The table lists 14 crystals of three elements with their elastic constant C12, Young's modulus and Poisson's ratio. We calculated these values with SevenNet-l3i5, using SevenNet 0.13.0.

```
crystal          structure  C12 (GPa)  Young's modulus (GPa)  Poisson's ratio
Al5GaN6                 R3     132.45                 279.55             0.26
Ga3InO6                 R3     154.72                 193.42             0.32
CoCuPt                P3m1     217.25                 189.99             0.38
Ti2MnCo             P4/mmm     169.31                 146.71             0.38
VCrN2               P4/mmm     301.91                 144.90             0.41
CaTaO3    cubic perovskite      98.97                 144.60             0.38
Al2PbC2              P-3m1      74.83                 107.28             0.33
Nb2CuPt             P4/mmm     183.40                  90.20             0.42
ScAlP2              P4/mmm      81.51                  88.42             0.35
CdCuO2               P-4m2     162.79                  73.38             0.35
BaMnCu2             P4/mmm      32.02                  69.44             0.24
CaCN2                 R-3m      40.43                  62.32             0.36
La3SnO               Pm-3m      48.96                  45.60             0.38
CdHg4Te5             I-4m2      18.07                  32.21             0.34
```

A higher elastic constant C12 usually goes with a higher Young's modulus in this set. The trend does not hold for VCrN2 and Al5GaN6. VCrN2 has an elastic constant C12 of 301.91 GPa, which is higher than the 132.45 GPa of Al5GaN6. Its Young's modulus of 144.90 GPa is still lower than the 279.55 GPa of Al5GaN6. Al5GaN6 has the highest Young's modulus in the table, at 279.55 GPa. CdHg4Te5 has the lowest, at 32.21 GPa.